### Results for crystals of space group Pmm2: minimum direct gaps

For 18 crystals of space group Pmm2, the minimum direct gaps were calculated with PBE0 in VASP. The results are given in the following table. The calculations were performed on structures that had been relaxed beforehand with PBEsol. The mean atomic mass is not a calculated result. It follows directly from the chemical formula.

```
crystal     minimum direct gap (eV)  mean atomic mass (u)
ZrTiGe2O6                       3.9                 38.03
Si5Ge3                          1.8                 44.79
Al4As3P                         2.8                 45.46
Na2HgGeO4                       1.7                 47.90
SrTi2PbO6                       4.3                 48.65
Sc2SnPbO6                       3.1                 51.18
ScTi2TlS6                       1.9                 53.74
Ba2ScTaO6                       3.4                 59.66
Al4BiSbP2                       1.6                 62.58
BaCaHf2O6                       6.1                 63.04
CaMgAsI                         2.8                 66.55
TiSnPb2O6                       4.1                 67.70
HfTiPb2O6                       4.3                 73.68
Ga6Sb3AsP2                      1.6                 76.71
TiPbBi2O6                       3.3                 76.90
SnPbBi2O6                       2.8                 83.99
GaInSbAs                        0.3                 95.31
TaGaCd2As4                      1.4                 96.90
```

The minimum direct gap ranges from 0.3 eV for GaInSbAs to 6.1 eV for BaCaHf2O6. Within this set of crystals, the minimum direct gap shows no evident dependence on the mean atomic mass. For the 3 crystals in the table that contain gallium, the mean minimum direct gap amounts to 1.1 eV. The remaining crystals average 3.2 eV. Al4BiSbP2 and BaCaHf2O6 have almost equal mean atomic masses, 62.58 u and 63.04 u. Their minimum direct gaps, however, are clearly different: 1.6 eV and 6.1 eV.

Not every crystal considered here is necessarily one that can be made. Calculations of this kind do not decide that, and some of the crystals exist only on paper.